### Crystals of space group Pmn2_1: density and density of states near the Fermi level

For 9 crystals of space group Pmn2_1 we now have density and density of states near the Fermi level, calculated at the PBEsol level in GPAW 26.7.0. They are all in the table.

| crystal | density (g/cm³) | DOS within 0.2 eV of the Fermi level (states/eV per atom) |
|---|---|---|
| RuWP2 | 10.5 | 0.6 |
| CoPdGe2 | 9.0 | 0.4 |
| MnNF | 5.0 | 0.5 |
| PdIrSiGe | 11.1 | 0.2 |
| AuPdGe2 | 10.8 | 0.4 |
| GaPt2Sb | 13.6 | 0.3 |
| GaCoAgSb | 8.6 | 0.4 |
| ZrPtGe2 | 10.3 | 0.4 |
| NiIrGe2 | 11.4 | 0.2 |

GaPt2Sb comes out with the highest density, 13.6 g/cm³. The lowest density belongs to MnNF, at 5.0 g/cm³. Roughly speaking, density runs against density of states near the Fermi level: a higher density of states near the Fermi level mostly goes with a lower density. Not every pair follows it. For RuWP2 the density of states near the Fermi level is 0.6 states/eV per atom and for GaCoAgSb it is 0.4 states/eV per atom, but the density of RuWP2 (10.5 g/cm³) is higher than that of GaCoAgSb (8.6 g/cm³).